### Results for films with (10-10) faces: surface energy and work function

I ran r2SCAN+rVV10 calculations in the unnamed code for 8 films with (10-10) faces, and the table gives the resulting surface energy and work function.

| crystal | crystal structure | film | surface energy (J/m²) | work function (eV) |
|---|---|---|---|---|
| SnPb2Te2Se(10-10) | P-3m1 | 3.9 Å | 0.63 | 4.1 |
| Ba4CdHgSn2(10-10) | R-3m | 5.2 Å | 0.65 | 2.3 |
| CoS(10-10) | NiAs type | 14.3 Å | 0.98 | 5.3 |
| Y(10-10) | hcp | 9.3 Å | 1.16 | 3.4 |
| SiGe2Pb3C6(10-10) | P31m | 15.6 Å | 1.33 | 4.9 |
| Ni2Cu7(10-10) | P-31m | 3.7 Å | 2.32 | 4.4 |
| NbN(10-10) | NiAs type | 5.2 Å | 2.69 | 3.7 |
| CoRe3(10-10) | P6_3/mmc | 4.6 Å | 3.82 | 4.8 |

In this table the surface energy and the work function showed no clear relation.